This page collects the work function and density of states near the Fermi level of 16 films that contain nitrogen, as calculated with PBE in VASP 6.6.1. The geometries used here come from an earlier relaxation with PBEsol.

\begin{tabular}{lrrrr}
\hline
crystal & crystal structure & film & work function (eV) & DOS within 0.2 eV of the Fermi level (states/eV per atom) \\
\hline
TiMoN(110) & I4\_1md & 5.9 Å & 3.52 & 0.95 \\
TaNbN2(11-20) & P-6m2 & 4.4 Å & 4.00 & 0.91 \\
HfTi3N2(010) & Amm2 & 3.5 Å & 3.75 & 0.82 \\
NbN(10-10) & NiAs type & 5.1 Å & 3.53 & 0.78 \\
Nb2V2CN3(100) & Imm2 & 7.2 Å & 4.04 & 0.68 \\
TiW2CN2(11-20) & P-6m2 & 8.6 Å & 4.41 & 0.53 \\
HfTiN2(110) & P4/mmm & 8.8 Å & 2.24 & 0.51 \\
Ti2CN(11-20) & R-3m & 9.0 Å & 3.63 & 0.44 \\
TiN(001) & rock salt & 16.8 Å & 2.90 & 0.42 \\
Sr2N(11-20) & R-3m & 9.5 Å & 2.23 & 0.40 \\
Ti2InN3(10-10) & P-3m1 & 10.6 Å & 3.65 & 0.31 \\
AlBPN(010) & Cm & 4.6 Å & 4.33 & 0.30 \\
Hf3C2N(001) & Immm & 19.4 Å & 3.69 & 0.26 \\
Zr3CN2(001) & I4/mmm & 20.8 Å & 2.35 & 0.25 \\
Al2In3N5(110) & – & 8 Å, Al at the surface & 5.02 & 0.24 \\
InN(110) & rock salt & 21.4 Å & 4.41 & 0.09 \\
\hline
\end{tabular}

There is no clear trend linking the density of states near the Fermi level to the work function in this set. The work function is largest for Al2In3N5(110) and smallest for Sr2N(11-20), at 5.02 eV and 2.23 eV respectively.